**The density of states near the Fermi level, Drude plasma energy, formation energy and lattice parameter c of crystals of space group R32**

Below are calculated values of the density of states near the Fermi level, Drude plasma energy, formation energy and lattice parameter c for 11 crystals of space group R32. The method is PBEsol, and the program is VASP 6.6.1.

```json
[
  {"crystal": "TaAl5", "DOS within 0.2 eV of the Fermi level (states/eV per atom)": 0.21, "Drude plasma energy (eV)": 3.838, "formation energy (eV/atom)": -0.191, "c (Å)": 13.27},
  {"crystal": "Al5Mo", "DOS within 0.2 eV of the Fermi level (states/eV per atom)": 0.26, "Drude plasma energy (eV)": 4.080, "formation energy (eV/atom)": -0.236, "c (Å)": 13.09},
  {"crystal": "Al5W", "DOS within 0.2 eV of the Fermi level (states/eV per atom)": 0.26, "Drude plasma energy (eV)": 4.307, "formation energy (eV/atom)": -0.148, "c (Å)": 13.12},
  {"crystal": "TiAl5", "DOS within 0.2 eV of the Fermi level (states/eV per atom)": 0.69, "Drude plasma energy (eV)": 4.353, "formation energy (eV/atom)": -0.200, "c (Å)": 13.37},
  {"crystal": "InPd5", "DOS within 0.2 eV of the Fermi level (states/eV per atom)": 0.86, "Drude plasma energy (eV)": 4.697, "formation energy (eV/atom)": -0.298, "c (Å)": 13.78},
  {"crystal": "PtRu5", "DOS within 0.2 eV of the Fermi level (states/eV per atom)": 0.83, "Drude plasma energy (eV)": 5.879, "formation energy (eV/atom)": 0.005, "c (Å)": 12.86},
  {"crystal": "RhRu5", "DOS within 0.2 eV of the Fermi level (states/eV per atom)": 0.88, "Drude plasma energy (eV)": 7.214, "formation energy (eV/atom)": 0.000, "c (Å)": 12.76},
  {"crystal": "InAg5", "DOS within 0.2 eV of the Fermi level (states/eV per atom)": 0.27, "Drude plasma energy (eV)": 7.403, "formation energy (eV/atom)": -0.053, "c (Å)": 14.33},
  {"crystal": "InAu5", "DOS within 0.2 eV of the Fermi level (states/eV per atom)": 0.30, "Drude plasma energy (eV)": 7.513, "formation energy (eV/atom)": -0.095, "c (Å)": 14.49},
  {"crystal": "InCu5", "DOS within 0.2 eV of the Fermi level (states/eV per atom)": 0.29, "Drude plasma energy (eV)": 7.891, "formation energy (eV/atom)": 0.025, "c (Å)": 12.92},
  {"crystal": "IrRu5", "DOS within 0.2 eV of the Fermi level (states/eV per atom)": 0.82, "Drude plasma energy (eV)": 7.948, "formation energy (eV/atom)": -0.039, "c (Å)": 12.79}
]
```

The Drude plasma energy of IrRu5 is 7.948 eV, the highest in the table. The Drude plasma energy of TaAl5 is 3.838 eV, the lowest. As a tendency, the Drude plasma energy is higher in crystals whose formation energy is higher. This does not hold for every pair. TaAl5 and InPd5 go against this tendency. The formation energy of TaAl5 is higher, -0.191 eV/atom against -0.298 eV/atom. Yet its Drude plasma energy is lower, 3.838 eV against 4.697 eV. PtRu5 and InAu5 also depart from the trend. With 0.005 eV/atom, PtRu5 has a higher formation energy than InAu5, which has -0.095 eV/atom. The Drude plasma energy of PtRu5 (5.879 eV) is still lower than the Drude plasma energy of InAu5 (7.513 eV). Along InCu5 7.891 eV, InAg5 7.403 eV, InAu5 7.513 eV, one element is replaced by the next one down its group. The Drude plasma energy follows no steady direction. If only the 4 crystals that contain aluminium are counted, the mean Drude plasma energy is 4.144 eV. The other crystals give a mean of 6.935 eV.